The maximum gap near the Fermi level and maximum shift of a host atom in the following table were computed in the unnamed plane-wave code with PBEsol, for 19 zinc vacancies in crystals that contain oxygen.

\begin{tabular}{lrrrr}
\hline
crystal & crystal structure & defect & max. gap near the Fermi level (eV) & max. shift of a host atom (Å) \\
\hline
Mg2Zn3CdO6 & R3 & Zn vacancy, cell of 23 atoms & 1.4 & 0.77 \\
MgZnO2 & P3m1 & Zn vacancy, +2\% biaxial strain in the (0001) plane, cell of 35 atoms & 1.9 & 0.57 \\
ScZnInO4 & R3m & Zn vacancy, cell of 48 atoms & 1.9 & 0.43 \\
Zn2BiSbO6 & R-3 & Zn vacancy, cell of 39 atoms & 2.1 & 0.32 \\
Mg2ZnCdO4 & P3m1 & Zn vacancy, cell of 31 atoms & 1.0 & 0.23 \\
Zn4SiSnO8 & I-4 & Zn vacancy, cell of 27 atoms & 1.8 & 0.22 \\
Zn3TeO6 & R3 & Zn vacancy (site 1 of 3), cell of 39 atoms & 1.2 & 0.22 \\
ZnAg2O4 & I4\_1/amd & Zn vacancy, cell of 27 atoms & 0.4 & 0.21 \\
ZnGeO3 & R-3 & Zn vacancy, cell of 39 atoms & 2.5 & 0.18 \\
Ti2ZnCdO6 & R3 & Zn vacancy, cell of 39 atoms & 3.1 & 0.16 \\
MgZnSn2O6 & R3 & Zn vacancy, cell of 39 atoms & 2.2 & 0.16 \\
ZnIn2O4 & spinel & Zn vacancy, cell of 27 atoms & 1.4 & 0.16 \\
ScZnAlO4 & R3m & Zn vacancy, cell of 27 atoms & 3.5 & 0.16 \\
TiZnO3 & R-3 & Zn vacancy, cell of 39 atoms & 3.0 & 0.15 \\
MgZnSiO4 & Imma & Zn vacancy, cell of 27 atoms & 2.9 & 0.13 \\
Zn2SiO4 & I-42d & Zn vacancy, cell of 27 atoms & 2.9 & 0.12 \\
Mg3ZnO4 & Cmmm & Zn vacancy, cell of 31 atoms & 3.6 & 0.12 \\
ZnGa2O4 & spinel & Zn vacancy, cell of 27 atoms & 2.4 & 0.11 \\
Mg2ZnO3 & P-3m1 & Zn vacancy, cell of 23 atoms & 3.4 & 0.10 \\
\hline
\end{tabular}

The Zn vacancy in Mg3ZnO4 has the largest maximum gap near the Fermi level in the table, 3.6 eV, and the Zn vacancy in ZnAg2O4 the smallest, 0.4 eV. The maximum gap near the Fermi level and the maximum shift of a host atom mostly move in opposite directions here: when the maximum gap near the Fermi level is larger, the maximum shift of a host atom tends to be smaller. The Zn vacancy in ScZnAlO4 and the Zn vacancy in ZnGa2O4 go against this. The maximum gap near the Fermi level of the Zn vacancy in ScZnAlO4 is larger (3.5 eV against 2.4 eV), but its maximum shift of a host atom is larger than that of the Zn vacancy in ZnGa2O4 (0.16 Å against 0.11 Å).